Listed are 12 crystals with the half-Heusler structure together with their volume per atom, Fermi velocity, minimum optical phonon frequency and maximum zone-centre phonon frequency without LO shift. The numbers come from calculations with PBEsol, run in CP2K.

```
crystal  volume per atom (Å³)  mean Fermi velocity (×10⁵ m/s)  min. optical phonon at Γ (cm⁻¹)  max. phonon at Γ, no LO shift (cm⁻¹)
RuMoSi                  16.10                           3.603                            235.0                                 319.2
MnPtSb                  19.87                           7.173                            170.8                                 176.9
MnPdSb                  19.76                           7.703                            159.7                                 194.0
ZnHgAs                  22.22                           7.342                             70.3                                  99.5
InAuSn                  24.50                          10.619                            113.2                                 119.4
TiFeSb                  17.43                           2.188                            217.6                                 248.6
RuSiGe                  16.23                           4.750                            181.3                                 229.5
MnNiSb                  16.92                           7.944                            182.2                                 237.9
IrMoSi                  16.39                           4.002                            252.0                                 304.3
NbCoSb                  17.56                           2.096                            196.9                                 229.7
TaNiSi                  14.72                           3.959                            242.1                                 317.7
CoMoSi                  13.93                           1.858                            276.0                                 331.2
```

The maximum zone-centre phonon frequency without LO shift mostly runs against the volume per atom. Crystals whose volume per atom is larger generally show a lower maximum zone-centre phonon frequency without LO shift. A case that breaks the pattern is TiFeSb. Its volume per atom of 17.43 Å³ is larger than the 16.23 Å³ of RuSiGe, and yet its maximum zone-centre phonon frequency without LO shift, at 248.6 cm⁻¹, is higher than the 229.5 cm⁻¹ of RuSiGe. Averaged over the 5 crystals that contain silicon, the volume per atom is 15.47 Å³, compared with 19.75 Å³ for the rest.